### Crystals that contain indium: degree of spin polarisation near the Fermi level, density of states near the Fermi level and net spin moment per atom

For 11 crystals that contain indium, degree of spin polarisation near the Fermi level, density of states near the Fermi level and net spin moment per atom were calculated with r2SCAN, using the unnamed code. The results are tabulated below. These calculations start from structures relaxed with PBEsol. Atomic masses were taken from the formulas. They are not calculation output.

```
crystal,structure,degree of spin polarisation (%),DOS within 0.2 eV of the Fermi level (states/eV per atom),net moment per atom (μB),mean atomic mass (u)
In2Co3O2,R-3m,72.80,0.60,0.12,62.63
GaInCuO4,R3m,94.90,0.15,0.14,44.58
VIn2CS,P-6m2,53.20,0.45,0.18,64.93
In2Co3Ag3Bi2,Pmm2,29.69,0.42,0.28,114.80
In2CoNi,P4/mmm,19.93,0.42,0.29,86.82
In2Co3Pd3Sb2,Pmm2,23.09,0.55,0.32,96.92
In2Co3Ni3C2,P-4m2,41.53,0.65,0.39,60.65
In2Co3Pd3Sn2,Pmm2,29.58,0.56,0.42,96.31
In2Co2Au,P3m1,39.31,0.62,0.58,108.90
InCo2Cu,Cm,51.14,0.64,0.81,74.06
GdInPt4,F-43m,7.08,0.51,1.18,175.40
```

A higher degree of spin polarisation near the Fermi level generally goes with a lower mean atomic mass, though not in every case. Compare In2Co3Ag3Bi2 and In2CoNi: degree of spin polarisation near the Fermi level is 29.69 % and 19.93 %, mean atomic mass is 114.80 u and 86.82 u. So In2Co3Ag3Bi2 has the higher degree of spin polarisation near the Fermi level but the higher mean atomic mass. At the top of the degree of spin polarisation near the Fermi level range is GaInCuO4 with 94.90 %. At the bottom is GdInPt4 with 7.08 %.